Calculated minimum direct gaps of crystals that contain carbon

We calculated the minimum direct gaps of 6 crystals that contain carbon with PBEsol+D3 in GPAW and give the results in the table. These values rest on structures relaxed earlier with r2SCAN. The mean atomic mass is read off the formula, so it does not depend on the calculations.

| crystal | structure | mean atomic mass (u) | minimum direct gap (eV) |
|---|---|---|---|
| NaLiB2C2 | P-6m2 | 12.6 | 0.988 |
| SiC | P6_3mc | 20.0 | 3.332 |
| MgAl2C2 | P-3m1 | 20.5 | 2.897 |
| NaSrCO3F | P-6m2 | 27.1 | 3.553 |
| KSrCO3F | P-6m2 | 29.4 | 4.148 |
| RbSrCO3F | P-6m2 | 36.0 | 4.189 |

The mean atomic mass and the minimum direct gap tend to go together. A higher mean atomic mass usually comes with a larger minimum direct gap. This does not hold for MgAl2C2 against SiC. With 20.5 u its mean atomic mass is higher than the 20.0 u of SiC, but its minimum direct gap is smaller: 2.897 eV compared with 3.332 eV. Averaged over the 3 crystals that contain oxygen, the minimum direct gap is 3.963 eV. Over the rest it is 2.406 eV. The minimum direct gap ranges from 0.988 eV for NaLiB2C2 up to 4.189 eV for RbSrCO3F. The series NaSrCO3F 3.553 eV, KSrCO3F 4.148 eV, RbSrCO3F 4.189 eV differs in one element only, taken from successive rows of one group. The minimum direct gap rises throughout.